The table lists the transverse speed of sound and shear modulus of 12 crystals of space group P-31m. All values were calculated with MACE-MPA-0 in MACE.

\begin{tabular}{lrr}
\hline
crystal & transverse speed of sound (km/s) & shear modulus (GPa) \\
\hline
AuPdSn2 & 1.452 & 21 \\
HgAs2O6 & 2.399 & 39 \\
CdAs2O6 & 3.256 & 60 \\
MgNi5Te6 & 1.863 & 26 \\
AlIn5Ag6O12 & 2.319 & 36 \\
Co7Ni2 & 3.488 & 109 \\
LiInPb2O6 & 2.595 & 52 \\
Ni2Ir7 & 2.986 & 174 \\
PbAs2O6 & 2.894 & 53 \\
MnP2O6 & 4.676 & 89 \\
Zr10SiSb6As & 3.108 & 73 \\
NiAuSn2 & 1.712 & 29 \\
\hline
\end{tabular}

The shear modulus and the transverse speed of sound tend to rise together. There may be exceptions. An exception is Ni2Ir7. Its shear modulus of 174 GPa is higher than the 60 GPa of CdAs2O6. Its transverse speed of sound of 2.986 km/s is lower than the 3.256 km/s of CdAs2O6. MnP2O6 has the highest transverse speed of sound, with 4.676 km/s. AuPdSn2 has the lowest, with 1.452 km/s.